For 14 films that contain magnesium, the mean nearest-neighbour distance and surface energy given here come from SevenNet-0+D3(BJ) calculations run in SevenNet.

| crystal | crystal structure | film | mean nearest-neighbour distance (Å) | surface energy (J/m²) |
|---|---|---|---|---|
| Mg2ZnO3(001) | Immm | 4.5 Å | 2.08 | 2.636 |
| MgSiO3(001) | C2/m | 22.2 Å | 1.70 | 1.762 |
| MgZr2O5(001) | Cmcm | 5.2 Å | 1.96 | 1.714 |
| MgZnO2(101) | I4_1/amd | 7.7 Å | 2.04 | 1.647 |
| MgSnO3(11-20) | R-3 | 5.3 Å | 2.01 | 1.534 |
| MgSnN2(11-20) | P3m1 | 6.9 Å | 2.02 | 1.479 |
| MgSiN2(11-20) | P3m1 | 9.3 Å | 1.77 | 1.292 |
| MgZn2O3(100) | Cmc2_1 | 9.7 Å | 1.95 | 1.235 |
| Mg3Zn2O5(010) | Immm | 8.6 Å | 2.10 | 1.184 |
| Mg6SiGe2(100) | Immm | 6.8 Å | 2.71 | 1.011 |
| MgCdS2(11-20) | R3m | 6.1 Å | 2.42 | 0.731 |
| MgSnP2(110) | I-42d | 4.2 Å | 2.46 | 0.717 |
| MgSe(110) | zinc blende | 12.6 Å | 2.53 | 0.700 |
| MgHgTe2(11-20) | R3m | 4.6 Å | 2.75 | 0.313 |

The mean nearest-neighbour distances span 1.70 Å (MgSiO3(001)) to 2.75 Å (MgHgTe2(11-20)). A larger mean nearest-neighbour distance generally goes with a lower surface energy across these crystals.

Compare Mg2ZnO3(001) with MgSiN2(11-20): the mean nearest-neighbour distance is 2.08 Å against 1.77 Å, while the surface energy is 2.636 J/m² against 1.292 J/m², so the surface energy of Mg2ZnO3(001) is higher despite its larger mean nearest-neighbour distance. A close mean nearest-neighbour distance, 2.08 Å against 2.04 Å, does not give Mg2ZnO3(001) and MgZnO2(101) a close surface energy, which is 2.636 J/m² against 1.647 J/m².